### Computed Fermi velocity and maximum atomic spin moment of crystals of space group R3m

This record gives calculated Fermi velocity and maximum atomic spin moment for 13 crystals of space group R3m. The calculations were run in SIESTA 5.4.2 with LDA.

| crystal | mean Fermi velocity (×10⁵ m/s) | max. spin moment of an atom (μB) |
|---|---|---|
| ZnFeTe2 | 1.329 | 3.100 |
| MnNi2Pd | 2.433 | 0.317 |
| MgCrPCl | 2.501 | 3.771 |
| FeNi2Pd | 2.646 | 2.596 |
| CdCoSe2 | 2.671 | 1.473 |
| Ni2PdPt | 2.703 | 0.747 |
| CoNi2Pd | 2.870 | 1.677 |
| CrCdS2 | 2.973 | 3.559 |
| CrCdSe2 | 3.084 | 3.688 |
| CdCoTe2 | 3.273 | 1.091 |
| CdCoS2 | 3.371 | 0.768 |
| ZnCoTe2 | 3.688 | 0.872 |
| CrCdTe2 | 3.709 | 3.741 |

The maximum atomic spin moment ranged from 0.317 μB for MnNi2Pd to 3.771 μB for MgCrPCl. The Fermi velocity and the maximum atomic spin moment appeared unrelated for this set. Of the entries, 4 contain chromium. Their mean maximum atomic spin moment was 3.690 μB, against 1.405 μB for the others. Replacing one element by the next one down its group raised the maximum atomic spin moment each time (CrCdS2 3.559 μB, CrCdSe2 3.688 μB, CrCdTe2 3.741 μB). A pair with almost equal Fermi velocity but distinct maximum atomic spin moment was ZnCoTe2 and CrCdTe2: 3.688 ×10⁵ m/s and 3.709 ×10⁵ m/s, against 0.872 μB and 3.741 μB.